This table covers maximum shift of a host atom, outward shift of the neighbours and defect formation energy for 11 point defects in crystals that contain cadmium. The numbers come from calculations. They were run in UPET with PET-OMat-S+D3(BJ).

```
crystal     crystal structure                                                                                defect  max. shift of a host atom (Å)  mean outward shift of neighbours (Å)  defect formation energy (eV)
Cd4Te2SeS                Pmm2                                                   Se-on-Te antisite, cell of 32 atoms                           0.14                                  -0.1                        -0.430
Cd2SeS                  P-4m2                                                    S-on-Se antisite, cell of 32 atoms                           0.09                                  -0.1                        -0.267
CdHgTeS                  P3m1                                                    Te-on-S antisite, cell of 36 atoms                           0.33                                   0.2                         0.205
Cd2AsI                    R3m                                                   Cd-on-As antisite, cell of 28 atoms                           0.63                                  -0.2                         1.224
CdHg3Te4                P-43m                                                          Te vacancy, cell of 31 atoms                           0.89                                  -0.5                         1.840
Cd2TeSe                  P3m1                Te vacancy, +1.5% biaxial strain in the (0001) plane, cell of 35 atoms                           0.77                                  -0.4                         2.499
Cd3TeSeS                 P3m1                                                          Se vacancy, cell of 23 atoms                           1.13                                  -0.3                         2.613
MgCd4Se5                  R3m                                            Se vacancy (site 1 of 5), cell of 29 atoms                           0.72                                  -0.3                         2.913
ZnCd3S4                  P3m1  Cd vacancy (site 2 of 3), −2.4% biaxial strain in the (0001) plane, cell of 31 atoms                           0.29                                  -0.3                         3.010
MgZnCd3Te5                R3m                           Zn-on-Te antisite (next to 3 Cd and 1 Zn), cell of 30 atoms                           0.31                                  -0.1                         3.095
Mg3CdS4                 Pm-3m                                            S vacancy (next to 6 Mg), cell of 31 atoms                           0.04                                   0.0                         4.965
```

The S vacancy in Mg3CdS4 has the highest defect formation energy in the table, at 4.965 eV. The Se-on-Te antisite in Cd4Te2SeS has the lowest, at -0.430 eV. In this set, the outward shift of the neighbours does not follow the defect formation energy in any clear way. Averages help here. The 3 crystals that contain magnesium reach a mean defect formation energy of 3.658 eV. The rest give a mean of 1.337 eV. The defects are neutral. Their energies refer to atoms exchanged with the pure elements.